Films with (11-20) faces that contain chlorine with their calculated electron affinity, ionisation energy and band gap

Listed are 9 films with (11-20) faces that contain chlorine and their electron affinity, ionisation energy and band gap. The calculations used PBEsol and were carried out in Quantum ESPRESSO.

```
crystal,crystal structure,film,electron affinity (eV),ionisation energy (eV),band gap (eV)
Cd2AsCl(11-20),P3m1,6.7 Å,4.3,5.316,0.99
Na4H2BrCl(11-20),–,"7 Å, Br at the surface",1.7,5.008,3.31
Na4H2ClF(11-20),–,"7 Å, F at the surface",1.1,3.976,2.91
Li2BrCl(11-20),–,"8 Å, Cl at the surface",1.9,7.240,5.30
Li4NCl(11-20),R-3m,5.4 Å,1.6,3.024,1.40
LiAg2BrCl2(11-20),P3m1,7.7 Å,4.1,6.212,2.13
RbKCl2(11-20),R-3m,6.8 Å,1.5,5.571,4.11
Na5BrCl4(11-20),R-3m,6.0 Å,2.1,5.867,3.81
SrClF(11-20),P6_3/mmc,8.2 Å,1.5,6.773,5.29
```

Crystals with a higher ionisation energy tend to have a larger band gap as well. Not every crystal fits. Cd2AsCl(11-20) has the higher ionisation energy (5.316 eV, against 3.976 eV for Na4H2ClF(11-20)) but the smaller band gap (0.99 eV, against 2.91 eV). Likewise, LiAg2BrCl2(11-20) has a higher ionisation energy than Na4H2BrCl(11-20) (6.212 eV against 5.008 eV), while its band gap is smaller (2.13 eV against 3.31 eV).